Calculations with RPBE in SIESTA gave the density, band gap and volume per atom shown here for 17 crystals that contain oxygen. The mean atomic mass derives from the composition alone and was not part of the calculations. Calculations of this kind do not show whether all of these crystals can be made. Some exist only on paper.

```
crystal          mean atomic mass (u)  density (g/cm³)  band gap (eV)  volume per atom (Å³)
HfNbV2O8 (P2)                    41.8              5.4            0.0                12.813
Sc2AlInO6 (R3)                   32.8              4.6            3.4                11.712
Sc2TaNbO8 (P2)                   41.0              5.6            3.5                12.155
CoAg2O2 (R-3m)                   61.3              7.9            0.0                12.821
SrAs2O6 (P-31m)                  37.1              4.5            2.8                13.574
ZrHfO4 (Cmmm)                    55.6              7.0            3.5                13.158
Si2SnO6 (C2)                     30.1              3.4            3.0                14.860
AlGaO3 (R32)                     28.9              5.0            3.5                 9.654
ZrTi2N2O (I4mm)                  38.5              5.8            0.0                10.934
TaVO4 (P2_1/c)                   49.3              7.1            0.0                11.473
HfTiV2O8 (P2)                    38.0              5.1            0.0                12.290
ZrSiO4 (P321)                    30.6              2.4            4.8                21.174
SiO2 (fluorite)                  20.0              4.0            1.3                 8.246
SrSnO3 (I4/mcm)                  50.9              5.9            1.2                14.326
ZnCdO2 (P3m1)                    52.4              5.9            0.2                14.763
TaAlO4 (P-4m2)                   45.3              7.3            2.9                10.247
ZrHfO4 (Pban)                    55.6              7.9            4.2                11.752
```

Sorting the entries by density does not bring the band gap into any clear order. Mean band gap: 0.0 eV for the 3 crystals that contain vanadium, 2.5 eV for the rest. For ZrHfO4 (Cmmm) and TaVO4, the density is 7.0 g/cm³ and 7.1 g/cm³ respectively, nearly the same, whereas the band gap is 3.5 eV and 0.0 eV.